Using LAMMPS with EAM, I obtained Debye temperature, mean nearest-neighbour distance, Poisson's ratio and density for 11 crystals of space group C2/m. These are listed in the table.

| crystal | elastic Debye temperature (K) | mean nearest-neighbour distance (Å) | Poisson's ratio | density (g/cm³) |
|---|---|---|---|---|
| FeAu3 | 211.9 | 2.752 | 0.388 | 17.3 |
| Ta2W2Mo3 | 363.8 | 2.744 | 0.306 | 14.8 |
| Co2NiPt3 | 282.5 | 2.604 | 0.371 | 16.4 |
| Ni2PdPt | 294.1 | 2.596 | 0.368 | 13.5 |
| Co3Pd2 | 339.2 | 2.577 | 0.362 | 10.1 |
| CoCu5 | 357.9 | 2.539 | 0.324 | 8.9 |
| Ni3Pd | 361.1 | 2.520 | 0.330 | 9.8 |
| Ni2Cu5 | 377.5 | 2.519 | 0.330 | 8.8 |
| Fe2Ni2Mo | 375.8 | 2.498 | 0.327 | 8.6 |
| Ni4Pd | 373.0 | 2.489 | 0.328 | 9.6 |
| Fe7Ni | 455.1 | 2.435 | 0.321 | 8.1 |

On the whole, a higher Poisson's ratio goes with a lower Debye temperature in this table. An exception is Ni2Cu5: its Poisson's ratio (0.330) is higher than that of CoCu5 (0.324), yet its Debye temperature (377.5 K) is higher than that of CoCu5 (357.9 K). I record a further deviation for Fe2Ni2Mo relative to Ta2W2Mo3: the Poisson's ratio of Fe2Ni2Mo (0.327) is higher than that of Ta2W2Mo3 (0.306), whereas the Debye temperature of Fe2Ni2Mo (375.8 K) is higher than that of Ta2W2Mo3 (363.8 K). The largest value of Poisson's ratio in this set, 0.388, is that of FeAu3. The smallest, 0.306, is that of Ta2W2Mo3.